**Summary of change in volume per atom, maximum gap near the Fermi level and distance to the site's neighbours in point defects in crystals that contain tungsten**

Here we give calculated change in volume per atom, maximum gap near the Fermi level and distance to the site's neighbours for 7 point defects in crystals that contain tungsten. All values come from GFN1-xTB runs in tblite 0.8.0.

```
crystal   crystal structure                                                               defect  change in volume (%)  max. gap near the Fermi level (eV)  mean distance to neighbours (Å)
W2SeS3                 P3m1    V-doped, +1% biaxial strain in the (0001) plane, cell of 24 atoms                 -1.49                               0.584                           2.3832
WMoS4                 P-6m2                     25% Sc, −0.5% biaxial strain in the (0001) plane                 -0.91                               0.225                           2.3997
WMoSe2S2               P3m1  P-doped, −1.5% biaxial strain in the (0001) plane, cell of 24 atoms                 -0.88                               0.616                           2.5197
WMoSe4                 Pmma                                            S-doped, cell of 24 atoms                 -0.76                               1.212                           2.4451
WSe2               P6_3/mmc                                           Bi-doped, cell of 24 atoms                  1.00                               0.430                           2.8478
WS2                P6_3/mmc                                           Si-doped, cell of 24 atoms                  1.33                               1.316                           2.3053
WSeS                  P-6m2                                           Te-doped, cell of 24 atoms                  1.37                               1.220                           2.7143
```

In this set, the maximum gap near the Fermi level is largest for Si-doped WS2 (1.316 eV) and smallest for WMoS4 with 25% Sc (0.225 eV). As the maximum gap near the Fermi level rises, the change in volume per atom mostly rises too, though not in every case. Compare P-doped WMoSe2S2 and Bi-doped WSe2: P-doped WMoSe2S2 has the larger maximum gap near the Fermi level, 0.616 eV against 0.430 eV, yet its change in volume per atom of -0.88 % is smaller than the 1.00 % found for Bi-doped WSe2. S-doped WMoSe4 and Te-doped WSeS have nearly the same maximum gap near the Fermi level (1.212 eV and 1.220 eV) but clearly different changes in volume per atom (-0.76 % and 1.37 %).